Using GPAW at the PBEsol level, I obtained the surface energy and ionisation energy of 9 films that contain gallium, as listed below.

| crystal | crystal structure | film | surface energy (J/m²) | ionisation energy (eV) |
|---|---|---|---|---|
| Ga3Sb2P(11-20) | P3m1 | 8.3 Å | 0.551 | 4.673 |
| LiGaTe2(11-20) | R3m | 8.7 Å | 0.202 | 5.298 |
| Al3GaS6(010) | Cm | 7.2 Å | 0.551 | 5.907 |
| Ga2S3(010) | Cc | 12.8 Å | 0.519 | 5.926 |
| Al2Ga3Sb3As2(010) | Cm | 6.3 Å | 0.661 | 4.933 |
| GaInAsN(11-20) | P3m1 | 7.5 Å | 0.615 | 5.076 |
| AgGaS2(110) | I-42d | 6.0 Å | 0.447 | 6.032 |
| GaAs(110) | zinc blende | 12.1 Å | 0.690 | 4.942 |
| Ga2InAs3(100) | Imm2 | 8.2 Å | 0.611 | 4.965 |

Crystals with a higher ionisation energy mostly have a lower surface energy. The tendency does not hold for GaInAsN(11-20) and Ga3Sb2P(11-20): although the ionisation energy of GaInAsN(11-20) (5.076 eV) is higher than that of Ga3Sb2P(11-20) (4.673 eV), the surface energy of GaInAsN(11-20) (0.615 J/m²) is higher than that of Ga3Sb2P(11-20) (0.551 J/m²).

A further exception is Ga2S3(010) against LiGaTe2(11-20): Ga2S3(010) has the higher ionisation energy (5.926 eV versus 5.298 eV), but its surface energy is higher, at 0.519 J/m² compared with 0.202 J/m². Of the crystals in the table, 3 contain sulfur. Their mean ionisation energy is 5.955 eV, against 4.981 eV for the remaining ones. Among these crystals, the ionisation energy of AgGaS2(110) is highest, at 6.032 eV, while that of Ga3Sb2P(11-20) is lowest, at 4.673 eV.